### Calculated longitudinal speed of sound, heat capacity at 300 K and linear thermal expansion coefficient at 300 K of crystals that contain ruthenium

Using Quantum ESPRESSO with PBEsol, longitudinal speed of sound, heat capacity at 300 K and linear thermal expansion coefficient at 300 K were computed for 16 crystals that contain ruthenium, and these values make up the table below.

```json
[
  {"crystal": "RuSiO4", "structure": "I4_1md", "longitudinal speed of sound (km/s)": 9.1, "isobaric heat capacity at 300 K (J/(K·mol of atoms))": 16.4, "linear thermal expansion at 300 K (×10⁻⁶/K)": 4.2},
  {"crystal": "Sc2CuRu", "structure": "P4/mmm", "longitudinal speed of sound (km/s)": 5.6, "isobaric heat capacity at 300 K (J/(K·mol of atoms))": 24.2, "linear thermal expansion at 300 K (×10⁻⁶/K)": 10.3},
  {"crystal": "Ru2P", "structure": "antifluorite", "longitudinal speed of sound (km/s)": 6.1, "isobaric heat capacity at 300 K (J/(K·mol of atoms))": 23.5, "linear thermal expansion at 300 K (×10⁻⁶/K)": 7.0},
  {"crystal": "Al3RhRu2", "structure": "P-3m1", "longitudinal speed of sound (km/s)": 6.8, "isobaric heat capacity at 300 K (J/(K·mol of atoms))": 22.7, "linear thermal expansion at 300 K (×10⁻⁶/K)": 7.8},
  {"crystal": "VRuSi", "structure": "half-Heusler", "longitudinal speed of sound (km/s)": 6.1, "isobaric heat capacity at 300 K (J/(K·mol of atoms))": 23.7, "linear thermal expansion at 300 K (×10⁻⁶/K)": 6.5},
  {"crystal": "RuWSi", "structure": "half-Heusler", "longitudinal speed of sound (km/s)": 5.8, "isobaric heat capacity at 300 K (J/(K·mol of atoms))": 22.5, "linear thermal expansion at 300 K (×10⁻⁶/K)": 4.7},
  {"crystal": "CoRuSi2", "structure": "P4/mmm", "longitudinal speed of sound (km/s)": 6.9, "isobaric heat capacity at 300 K (J/(K·mol of atoms))": 23.0, "linear thermal expansion at 300 K (×10⁻⁶/K)": 10.7},
  {"crystal": "AlRu", "structure": "CsCl type", "longitudinal speed of sound (km/s)": 6.8, "isobaric heat capacity at 300 K (J/(K·mol of atoms))": 22.9, "linear thermal expansion at 300 K (×10⁻⁶/K)": 7.9},
  {"crystal": "NbRuSb", "structure": "half-Heusler", "longitudinal speed of sound (km/s)": 5.5, "isobaric heat capacity at 300 K (J/(K·mol of atoms))": 23.5, "linear thermal expansion at 300 K (×10⁻⁶/K)": 5.9},
  {"crystal": "RuB2", "structure": "Fddd", "longitudinal speed of sound (km/s)": 8.6, "isobaric heat capacity at 300 K (J/(K·mol of atoms))": 17.4, "linear thermal expansion at 300 K (×10⁻⁶/K)": 4.5},
  {"crystal": "ScZrRu2", "structure": "P4/mmm", "longitudinal speed of sound (km/s)": 5.8, "isobaric heat capacity at 300 K (J/(K·mol of atoms))": 23.9, "linear thermal expansion at 300 K (×10⁻⁶/K)": 7.4},
  {"crystal": "Al4RuOs", "structure": "Cmmm", "longitudinal speed of sound (km/s)": 6.8, "isobaric heat capacity at 300 K (J/(K·mol of atoms))": 21.7, "linear thermal expansion at 300 K (×10⁻⁶/K)": 7.7},
  {"crystal": "RuOsSi2", "structure": "P4/mmm", "longitudinal speed of sound (km/s)": 6.4, "isobaric heat capacity at 300 K (J/(K·mol of atoms))": 22.5, "linear thermal expansion at 300 K (×10⁻⁶/K)": 7.5},
  {"crystal": "Al3Ru4Si", "structure": "Im-3m", "longitudinal speed of sound (km/s)": 7.0, "isobaric heat capacity at 300 K (J/(K·mol of atoms))": 22.8, "linear thermal expansion at 300 K (×10⁻⁶/K)": 8.0},
  {"crystal": "ZrRu", "structure": "CsCl type", "longitudinal speed of sound (km/s)": 5.7, "isobaric heat capacity at 300 K (J/(K·mol of atoms))": 24.0, "linear thermal expansion at 300 K (×10⁻⁶/K)": 6.4},
  {"crystal": "Al2Ru", "structure": "I4/mmm", "longitudinal speed of sound (km/s)": 7.5, "isobaric heat capacity at 300 K (J/(K·mol of atoms))": 21.9, "linear thermal expansion at 300 K (×10⁻⁶/K)": 8.4}
]
```

Of all entries, Sc2CuRu shows the highest heat capacity at 300 K (24.2 J/(K·mol of atoms)), while RuSiO4 shows the lowest (16.4 J/(K·mol of atoms)). If the rows are compared pairwise, the one with the higher longitudinal speed of sound usually has the lower heat capacity at 300 K. CoRuSi2 runs against this trend. Its longitudinal speed of sound is higher than that of RuWSi (6.9 km/s against 5.8 km/s), yet its heat capacity at 300 K is higher (23.0 J/(K·mol of atoms) against 22.5 J/(K·mol of atoms)).